### Films with (010) faces that contain nitrogen: work function and density of states near the Fermi level

This table records the work function and density of states near the Fermi level obtained for 13 films with (010) faces that contain nitrogen. All values were calculated with r2SCAN in the unnamed code. All structures used here had been relaxed beforehand with PBEsol.

```
crystal	crystal structure	film	work function (eV)	DOS within 0.2 eV of the Fermi level (states/eV per atom)
ZrHfTiN3(010)	Imm2	6.7 Å	2.25	0.3
Ta2WMoN4(010)	Cm	7.6 Å	3.79	0.4
TiMo3N2(010)	Imm2	6.3 Å	3.80	0.6
Nb2Cr2CN(010)	P2_1/m	6.1 Å	3.74	0.7
Ti2CN(010)	C2/m	4.5 Å	3.72	0.4
Zr2HfN3(010)	C2/m	4.8 Å	3.35	0.6
Ti3NbCN3(010)	Cm	7.5 Å	3.23	0.4
Hf2V2CN3(010)	C2/m	6.1 Å	3.57	0.6
Hf2Ti2NbN5(010)	Imm2	4.4 Å	2.65	0.5
Zr4CN3(010)	C2/m	4.8 Å	3.51	0.6
TaWN2(010)	Cm	4.5 Å	3.63	0.2
GaIn2AsN2(010)	Imm2	7.5 Å	4.16	0.2
HfTi3N4(010)	C2/m	7.6 Å	3.03	0.5
```

The density of states near the Fermi level showed no clear dependence on work function across the table. The work function of Ta2WMoN4(010) (3.79 eV) was close to that of Nb2Cr2CN(010) (3.74 eV). Their density of states near the Fermi level, however, was clearly different, at 0.4 states/eV per atom and 0.7 states/eV per atom.